In the table that follows, 10 films with (100) faces are listed together with their minimum direct gap and ionisation energy. These values were not measured but calculated, with HSE06@PBE in GPAW. The calculations started from structures that had already been relaxed with PBE.

| crystal | crystal structure | film | minimum direct gap (eV) | ionisation energy (eV) |
|---|---|---|---|---|
| AlGaO3(100) | C2/m | 10.4 Å | 4.2 | 8.115 |
| ZrO2(100) | P4_2/nmc | 9.0 Å | 4.9 | 6.248 |
| CsLiTeO4(100) | I-4 | 6.0 Å | 4.9 | 7.662 |
| ZrHfO4(100) | Pmmn | 3.6 Å | 5.6 | 7.409 |
| SiGe(100) | Pmna | 7.9 Å, H-capped | 1.8 | 4.963 |
| Al2GaAs3(100) | Imm2 | 8.1 Å | 2.1 | 5.630 |
| AlGa2As3(100) | Imm2 | 6.1 Å | 1.5 | 5.518 |
| SiO2(100) | P4_12_12 | 5.1 Å | 7.6 | 9.889 |
| Rb2S3(100) | Cmc2_1 | 11.3 Å | 2.4 | 5.111 |
| HfO2(100) | P4_2/nmc | 14.4 Å | 5.6 | 7.088 |

Crystals with a higher ionisation energy tended to have a larger minimum direct gap as well. This did not hold for AlGaO3(100) and HfO2(100). The ionisation energy of AlGaO3(100) was higher (8.115 eV against 7.088 eV), while its minimum direct gap was smaller (4.2 eV against 5.6 eV). The largest minimum direct gap in the table was that of SiO2(100), 7.6 eV, and the smallest was that of AlGa2As3(100), 1.5 eV.